**Worked example: maximum shift of a host atom, outward shift of the neighbours and defect formation energy of point defects in crystals that contain cadmium**

The maximum shift of a host atom, outward shift of the neighbours and defect formation energy of 10 point defects in crystals that contain cadmium appear in the table that follows. They come from calculations with PBE, carried out in Quantum ESPRESSO 7.5.

| crystal | crystal structure | defect | max. shift of a host atom (Å) | mean outward shift of neighbours (Å) | defect formation energy (eV) |
|---|---|---|---|---|---|
| HgCdTe2 | P-4m2 | Hg vacancy, cell of 31 atoms | 0.25 | -0.25 | 1.573 |
| NaCd3 | Fm-3m | Cd vacancy (next to 8 Cd), cell of 31 atoms | 0.16 | -0.16 | 0.885 |
| Cd6Se5S | Cm | Se vacancy (site 2 of 5), cell of 23 atoms | 0.87 | -0.15 | 2.641 |
| Zn2CdO3 | P3m1 | O vacancy (site 4 of 6), cell of 35 atoms | 0.48 | -0.13 | 3.182 |
| Cd2SeS | P-4m2 | S-on-Se antisite, cell of 32 atoms | 0.09 | -0.09 | -0.054 |
| ZnCdSeS | Pmm2 | S vacancy, cell of 31 atoms | 0.69 | -0.07 | 2.610 |
| CdCuSb | half-Heusler | Cd vacancy, cell of 23 atoms | 0.06 | -0.05 | 0.238 |
| CdPd5As | P4/mmm | Pd-on-Cd antisite, cell of 28 atoms | 0.04 | -0.03 | 1.224 |
| Zn3CdO4 | P3m1 | Cd vacancy, cell of 31 atoms | 0.22 | 0.07 | 4.198 |
| CdF2 | fluorite | Cd vacancy, cell of 23 atoms | 0.22 | 0.22 | 1.409 |

Crystals with a higher defect formation energy tend, on the whole, to have a larger maximum shift of a host atom as well. Compare the Cd vacancy in Zn3CdO4 with the S vacancy in ZnCdSeS: the Cd vacancy in Zn3CdO4 has the higher defect formation energy, 4.198 eV as against 2.610 eV, and yet its maximum shift of a host atom (0.22 Å) is smaller than that of the S vacancy in ZnCdSeS (0.69 Å). Averaged over the 3 crystals that contain zinc, the defect formation energy comes to 3.330 eV, compared with 1.131 eV for the rest. Looking down the defect formation energy column, the values run from -0.054 eV for the S-on-Se antisite in Cd2SeS up to 4.198 eV for the Cd vacancy in Zn3CdO4. The defects considered carry no charge, and the energies assume that atoms are exchanged with the pure elements.